Calculated volume per atom and density of crystals that contain sulfur

The table lists the volume per atom and density of 14 crystals that contain sulfur, calculated with rev-vdW-DF2 in VASP.

| crystal | volume per atom (Å³) | density (g/cm³) |
|---|---|---|
| NbSeS (P-3m1) | 20.280 | 5.6 |
| Pt2Se3S (Pm) | 19.981 | 9.1 |
| ZrPt2S6 (P-31m) | 20.949 | 5.9 |
| Ge5Se7S3 (P3m1) | 21.984 | 5.1 |
| MnGa2S4 (R3m) | 20.265 | 3.8 |
| NbVWS8 (Cm) | 27.023 | 3.3 |
| Mo2Te2SeS (P3m1) | 21.939 | 7.0 |
| ReSnS4 (Pmma) | 20.208 | 5.9 |
| CrS2 (CdI2 type) | 16.747 | 3.8 |
| Nb2CS2 (R-3m) | 15.767 | 5.5 |
| NbS2 (CdI2 type) | 18.878 | 4.6 |
| ZrHf2Te3Se2S (Cm) | 27.261 | 6.9 |
| W2Sn2Se3S5 (Cm) | 22.717 | 6.1 |
| As2Te2S (Cm) | 26.603 | 5.5 |

The largest volume per atom belongs to ZrHf2Te3Se2S (27.261 Å³), the smallest volume per atom to Nb2CS2 (15.767 Å³). No clear connection between the volume per atom and the density can be seen here. Density is determined by the mean atomic mass and the volume per atom alone: it is their quotient. Taking u for mass and Å³ for volume, the factor 1.6605 converts the result to g/cm³. Mean volume per atom: 25.268 Å³ for the 3 crystals that contain tellurium, 20.436 Å³ for the rest. Compare NbSeS and Pt2Se3S: volume per atom 20.280 Å³ and 19.981 Å³, density 5.6 g/cm³ and 9.1 g/cm³. The first pair is close, the second is not.

The calculations leave open whether each of these crystals can be made. Some have so far only been described on paper.